### Results for films with (100) faces: surface energy, band gap and ionisation energy

We calculated the surface energy, band gap and ionisation energy of 10 films with (100) faces with PBEsol, using Quantum ESPRESSO. The results are collected in the table.

```
crystal,crystal structure,film,surface energy (J/m²),band gap (eV),ionisation energy (eV)
NaMgF3(100),Pnma,8.2 Å,0.687,5.9,8.073
KLaTi2O6(100),I-42m,8.2 Å,1.001,2.3,6.150
Sr2ScVO6(100),I4/m,8.3 Å,0.975,1.6,6.091
SrBrF(100),P4/nmm,8.4 Å,0.457,4.4,5.994
Al2B3N5(100),C2,6.3 Å,2.372,3.3,5.768
YOF(100),P4/nmm,7.6 Å,1.014,4.1,5.381
Na3VO4(100),I-42m,10.0 Å,0.730,2.8,5.319
Ga2InP3(100),Imm2,7.9 Å,0.774,1.2,5.312
Pb4TeSe2S(100),C2/m,7.1 Å,0.653,0.2,5.154
Al2Ga3As5(100),I-4m2,6.0 Å,0.794,0.1,5.146
```

There is a tendency for the band gap to be larger when the ionisation energy is higher. The tendency does not hold for KLaTi2O6(100) and YOF(100). With 6.150 eV against 5.381 eV, KLaTi2O6(100) has the higher ionisation energy, but with 2.3 eV against 4.1 eV, its band gap is smaller. Another such case is Sr2ScVO6(100) compared with Al2B3N5(100). The ionisation energy of Sr2ScVO6(100), 6.091 eV, is higher than the 5.768 eV found for Al2B3N5(100), yet the band gap of Sr2ScVO6(100) (1.6 eV) is smaller than that of Al2B3N5(100) (3.3 eV). The 3 crystals that contain fluorine have a mean band gap of 4.8 eV. For the others, the mean is 1.6 eV.